### Calculated values of density of states near the Fermi level and maximum shift of a host atom, point defects in crystals that contain sulfur

For 13 point defects in crystals that contain sulfur, the density of states near the Fermi level and maximum shift of a host atom were calculated with PBE+D3(BJ) in VASP. The results are given below.

| crystal | crystal structure | defect | DOS within 0.4 eV of the Fermi level (states/eV per atom) | max. shift of a host atom (Å) |
|---|---|---|---|---|
| NbSnSeS3 | P3m1 | S vacancy (site 1 of 3), cell of 23 atoms | 0.348 | 0.688 |
| VS2 | P6_3/mmc | S vacancy, cell of 23 atoms | 0.484 | 0.510 |
| VCrS4 | P-6m2 | S vacancy (next to 3 V), cell of 23 atoms | 0.284 | 0.426 |
| TaMoSe2S2 | P3m1 | Se vacancy (next to 3 Ta), cell of 23 atoms | 0.228 | 0.331 |
| Zr2SeS3 | P3m1 | Se-on-S antisite (site 3 of 3), cell of 24 atoms | 0.229 | 0.275 |
| VMoSe2S2 | P-6m2 | H interstitial, cell of 25 atoms | 0.337 | 0.205 |
| Pt2Se3S | Cm | S vacancy, cell of 35 atoms | 0.282 | 0.141 |
| TaNbS4 | P6_3/mmc | Ta vacancy, cell of 35 atoms | 0.522 | 0.125 |
| TiS2 | CdI2 type | Ti vacancy, +1.5% biaxial strain in the (0001) plane, cell of 26 atoms | 0.399 | 0.087 |
| TiMoS4 | P-6m2 | S-on-Mo antisite, cell of 24 atoms | 0.379 | 0.078 |
| TaWS4 | P-6m2 | Ta vacancy, cell of 23 atoms | 0.285 | 0.070 |
| TaMoS4 | P-6m2 | S vacancy (next to 3 Mo), cell of 23 atoms | 0.438 | 0.058 |
| NbMo3Se3S5 | P3m1 | Se-on-S antisite (site 3 of 5), cell of 36 atoms | 0.201 | 0.052 |

- Across the table, the S vacancy in NbSnSeS3 is at the top end of the maximum shift of a host atom range with 0.688 Å, and the Se-on-S antisite in NbMo3Se3S5 is at the bottom end with 0.052 Å.
- In this set, the density of states near the Fermi level does not follow the maximum shift of a host atom in any clear way.
- Splitting the table, the 3 crystals that contain vanadium give a mean maximum shift of a host atom of 0.380 Å and the others a mean of 0.191 Å.